### Computed work function, density of states near the Fermi level and surface energy of films with (010) faces

In the following table you will find 7 films with (010) faces together with their work function, density of states near the Fermi level and surface energy. All of these numbers were calculated with r2SCAN in the unnamed plane-wave code.

| crystal | crystal structure | film | work function (eV) | DOS within 0.2 eV of the Fermi level (states/eV per atom) | surface energy (J/m²) |
|---|---|---|---|---|---|
| TaNb2N3(010) | Amm2 | 5.9 Å | 4.249 | 0.568 | 3.2 |
| Zr3TiN2(010) | Amm2 | 3.8 Å | 3.503 | 0.860 | 2.3 |
| Ti5Nb(010) | Cm | 7.1 Å | 3.307 | 1.087 | 2.1 |
| Sc2Nb2AgAu(010) | Cm | 6.1 Å | 3.614 | 0.733 | 1.6 |
| PdSi(010) | Pnma | 13.8 Å | 4.705 | 0.329 | 1.5 |
| NbWO4(010) | Cmmm | 14.1 Å | 4.920 | 0.434 | 1.3 |
| Ni3Sn3Bi(010) | Cm | 6.1 Å | 4.446 | 0.600 | 1.0 |

I find the largest work function for NbWO4(010), 4.920 eV, and the smallest for Ti5Nb(010), 3.307 eV. Crystals with a larger work function mostly have a lower density of states near the Fermi level. Compare NbWO4(010) with PdSi(010). Although NbWO4(010) has the larger work function, 4.920 eV against 4.705 eV, its density of states near the Fermi level of 0.434 states/eV per atom is higher than that of PdSi(010), 0.329 states/eV per atom.